### Crystals of two elements: Fermi velocity and maximum atomic spin moment

We calculated the Fermi velocity and maximum atomic spin moment of 12 crystals of two elements with PBEsol, using Quantum ESPRESSO 7.5, and the results are listed below.

\begin{tabular}{lrrr}
\hline
crystal & structure & mean Fermi velocity (×10⁵ m/s) & max. spin moment of an atom (μB) \\
\hline
VF2 & fluorite & 1.929 & 2.37 \\
Sc2V & P-6m2 & 2.507 & 0.92 \\
CuRh & WC type & 2.710 & 0.19 \\
MnRu3 & R-3m & 2.727 & 3.08 \\
CoNi & Pmmn & 2.863 & 1.75 \\
Co3Ir & Pmm2 & 2.886 & 1.83 \\
CoAg & NiAs type & 3.087 & 1.81 \\
TiAu & Pmma & 3.184 & 0.39 \\
Co3Rh & P-6m2 & 3.264 & 1.83 \\
CoH & rock salt & 3.673 & 1.19 \\
CoCu2 & CdI2 type & 3.916 & 1.63 \\
IrRu & Cmmm & 4.587 & 0.57 \\
\hline
\end{tabular}

Among these crystals, IrRu has the highest Fermi velocity (4.587 ×10⁵ m/s) and VF2 the lowest (1.929 ×10⁵ m/s). Knowing the maximum atomic spin moment of one of these crystals tells you little about its Fermi velocity.